## Calculated lattice parameter a and density of crystals of space group I-42m

The values of lattice parameter a and density in this table are calculated, not measured. They come from SG4 runs in VASP for 8 crystals of space group I-42m. The column of mean atomic mass comes from the formula, not from the calculations.

| crystal | a (Å) | mean atomic mass (u) | density (g/cm³) |
|---|---|---|---|
| Cu2HgSnSe4 | 5.823 | 95 | 6.56 |
| ZnCu2GeSe4 | 5.555 | 73 | 5.64 |
| In4GeBi2Te | 6.525 | 135 | 6.40 |
| Ag2HgSnSe4 | 6.006 | 106 | 6.45 |
| In4GeSb2Te | 6.433 | 113 | 5.62 |
| Zn2GaAgTe4 | 6.165 | 102 | 5.91 |
| Cu2ZnSnSe4 | 5.659 | 78 | 5.75 |
| GaAgHg2Te4 | 6.383 | 136 | 7.05 |

- A larger lattice parameter a usually goes with a higher mean atomic mass here. This is a tendency, not a strict rule.
- Compare In4GeBi2Te with GaAgHg2Te4. The lattice parameter a of In4GeBi2Te is larger, at 6.525 Å versus 6.383 Å. Its mean atomic mass, at 135 u versus 136 u, is lower all the same.
- Of all entries, In4GeBi2Te shows the largest lattice parameter a (6.525 Å). The smallest lattice parameter a belongs to ZnCu2GeSe4 (5.555 Å).
- Averaged over the 3 crystals that contain copper, the lattice parameter a is 5.679 Å. Averaged over all others, it is 6.302 Å.

Not every crystal here is known to be makeable. Some of them exist only as calculations.